**Formation energies across crystals that contain rhenium**

Ran 12 crystals that contain rhenium in GPAW with PBE+D3(BJ). The table lists the resulting formation energies. Not computed: mean atomic mass. It is fixed by the formula.

```
crystal      structure  formation energy (eV/atom)  mean atomic mass (u)
TaReTeSe3         P3m1                      -0.326                   122
ReMoSeS3            Pm                      -0.650                    76
ReWMo2S8          P3m1                      -0.847                    68
ReWSeS3             Cm                      -0.598                    91
Re2Sn2SeS7          Pm                      -0.294                    76
ReWTe3Se          P3m1                      -0.036                   139
HfReTe2S2         P3m1                      -0.560                   114
ReMoTe4             Cm                      -0.064                   132
VReMo2S8          Pmm2                      -0.885                    57
Ta2NbReS8         P3m1                      -0.999                    75
Pt2Re2TeSe7         Pm                      -0.002                   120
Re2SeS3          P-3m1                      -0.333                    91
```

Formation energy runs from -0.999 eV/atom for Ta2NbReS8 up to -0.002 eV/atom for Pt2Re2TeSe7. Most crystals here follow one pattern. The higher the mean atomic mass, the higher the formation energy. A few break it. HfReTe2S2 is an exception with respect to Re2Sn2SeS7. Its mean atomic mass is higher (114 u against 76 u), but its formation energy is lower (-0.560 eV/atom against -0.294 eV/atom).